The electron affinity and ionisation energy of 14 single layers were computed with HSE06 in VASP 6.6.1. The table collects the results. The structures used here had been relaxed with rev-vdW-DF2.

```
crystal    electron affinity (eV)  ionisation energy (eV)
WSe2                          3.3                     5.5
GePbPBr                       4.3                     5.5
CrClO                         4.2                     7.6
WTe2                          3.4                     5.0
MoTe2                         3.6                     5.2
MnCdCl4                       3.3                     7.9
ScHO2                         0.9                     6.2
Ge4Te2SeS                     3.5                     4.7
GeBiSbTe4                     4.1                     5.3
WS2                           3.7                     6.1
NiO2                          6.8                     9.8
GeSe                          3.2                     4.8
As                            3.5                     5.7
GeSb2Te4                      4.0                     5.1
```

NiO2 has the largest electron affinity, at 6.8 eV, and ScHO2 the smallest, at 0.9 eV. Across the table, the ionisation energy does not predict the electron affinity in any clear way.